**Calculated lattice parameter c and mean nearest-neighbour distance of crystals with the wurtzite structure**

The table below lists the lattice parameter c and mean nearest-neighbour distance of 11 crystals with the wurtzite structure, all calculated with PBEsol in GPAW.

```
crystal  c (Å)  mean nearest-neighbour distance (Å)
InAs     7.048                               2.6299
MgO      5.019                               1.9778
CuI      6.937                               2.5844
GaSb     7.097                               2.6425
InSb     7.539                               2.8102
BeSe     5.977                               2.2242
InN      5.707                               2.1532
InP      6.803                               2.5408
VN       5.459                               1.8535
TaN      6.060                               1.9685
VSe      6.929                               2.4601
```

The mean nearest-neighbour distance ranges from 1.8535 Å for VN to 2.8102 Å for InSb. Crystals with a larger mean nearest-neighbour distance tend to have a larger lattice parameter c as well. Among the departures from this tendency is InN. Its mean nearest-neighbour distance of 2.1532 Å exceeds the 1.9685 Å of TaN, whereas its lattice parameter c (5.707 Å) is smaller than the 6.060 Å found for TaN.